Using Elk and the PBEsol method, we computed the band gaps for 6 crystals of two elements, and the table gathers them in one place. The crystal structures used here had been relaxed beforehand with a different method, rVV10. One column is different in kind: the mean atomic mass is simply worked out from the formula of each crystal.

\begin{tabular}{lrrr}
\hline
crystal & structure & mean atomic mass (u) & band gap (eV) \\
\hline
GeS & Pnma & 52 & 1.2 \\
WSe2 & P6\_3/mmc & 114 & 1.0 \\
WTe2 & P6\_3/mmc & 146 & 0.8 \\
WS2 & P6\_3/mmc & 83 & 1.0 \\
SnS & Pnma & 75 & 0.9 \\
GeS & rock salt & 52 & 0.0 \\
\hline
\end{tabular}

Of all the crystals in the table, GeS (Pnma) has the largest band gap, at 1.2 eV, and GeS (rock salt) has the smallest, at 0.0 eV. In this table, the mean atomic mass and the band gap show no clear relation to each other.